This table summarizes calculated values of maximum gap near the Fermi level, outward shift of the neighbours and defect formation energy for 14 silver vacancies. Each value comes from r2SCAN, as implemented in VASP.

| crystal | crystal structure | defect | max. gap near the Fermi level (eV) | mean outward shift of neighbours (Å) | defect formation energy (eV) |
|---|---|---|---|---|---|
| Cu3AgO2 | R-3m | Ag vacancy, cell of 23 atoms | 1.02 | -0.203 | 0.666 |
| AlGaAg2Te4 | I-4 | Ag vacancy (site 2 of 2), cell of 31 atoms | 1.29 | -0.187 | 0.836 |
| GaCd2AgSe4 | Pmn2_1 | Ag vacancy, cell of 31 atoms | 1.19 | -0.159 | 1.218 |
| Ag5PS4Cl2 | Amm2 | Ag vacancy (3-fold site), cell of 35 atoms | 1.96 | -0.129 | 0.963 |
| AgGaS2 | I-42d | Ag vacancy, cell of 31 atoms | 1.71 | -0.128 | 1.192 |
| InAgS2 | I-42d | Ag vacancy, cell of 31 atoms | 1.06 | -0.124 | 1.317 |
| SrAgAs | P6_3/mmc | Ag vacancy, cell of 23 atoms | 0.24 | -0.029 | 0.408 |
| BaAgAs | P6_3/mmc | Ag vacancy, cell of 23 atoms | 0.41 | 0.020 | 0.601 |
| NaAgSe | P4/nmm | Ag vacancy, cell of 23 atoms | 0.95 | 0.027 | 0.829 |
| AlAgO2 | R-3m | Ag vacancy, cell of 27 atoms | 2.02 | 0.039 | 1.467 |
| TaAgO3 | R-3c | Ag vacancy, cell of 39 atoms | 2.38 | 0.040 | 1.004 |
| CuAgPO4 | P2_1/c | Ag vacancy, cell of 27 atoms | 2.44 | 0.044 | 1.026 |
| AgCl | rock salt | Ag vacancy, cell of 31 atoms | 1.62 | 0.079 | 0.678 |
| AgReO4 | I4_1/a | Ag vacancy, cell of 23 atoms | 2.52 | 0.100 | 1.894 |

- On the whole, the defect formation energy is higher where the maximum gap near the Fermi level is larger, although the trend is not strict.
- An example of an exception is provided by the Ag vacancy in Ag5PS4Cl2 and the Ag vacancy in InAgS2. The maximum gap near the Fermi level is larger for the Ag vacancy in Ag5PS4Cl2 (1.96 eV) than for the Ag vacancy in InAgS2 (1.06 eV), but the defect formation energy is lower for the Ag vacancy in Ag5PS4Cl2, at 0.963 eV against 1.317 eV.
- Of all entries, the Ag vacancy in AgReO4 shows the highest defect formation energy and the Ag vacancy in SrAgAs the lowest.